**Summary: lattice parameter a, lattice parameter b and formation energy of crystals of space group Pmmm that contain carbon**

The table lists the lattice parameter a, lattice parameter b and formation energy of 8 crystals of space group Pmmm that contain carbon, which I calculated with PBEsol in the unnamed code.

| crystal | a (Å) | b (Å) | formation energy (eV/atom) |
|---|---|---|---|
| Lu2FeCoC2 | 3.54 | 3.60 | −0.3383 |
| Mn3In2Re3C2 | 3.95 | 4.06 | 0.1968 |
| Ti4CN3 | 2.99 | 4.22 | −1.6980 |
| TiTa3C4 | 3.12 | 4.41 | −0.7882 |
| Ta3MoC4 | 3.12 | 4.42 | −0.4901 |
| HfTa3C4 | 3.16 | 4.48 | −0.7838 |
| ZrTa3C4 | 3.17 | 4.49 | −0.7643 |
| Hf2TaNbC4 | 3.23 | 4.97 | 0.0929 |

Crystals with a larger lattice parameter a mostly have a higher formation energy as well. An exception to this tendency: HfTa3C4 has a lattice parameter a of 3.16 Å, above the 3.12 Å of Ta3MoC4, but its formation energy (−0.7838 eV/atom) is lower than that of Ta3MoC4 (−0.4901 eV/atom).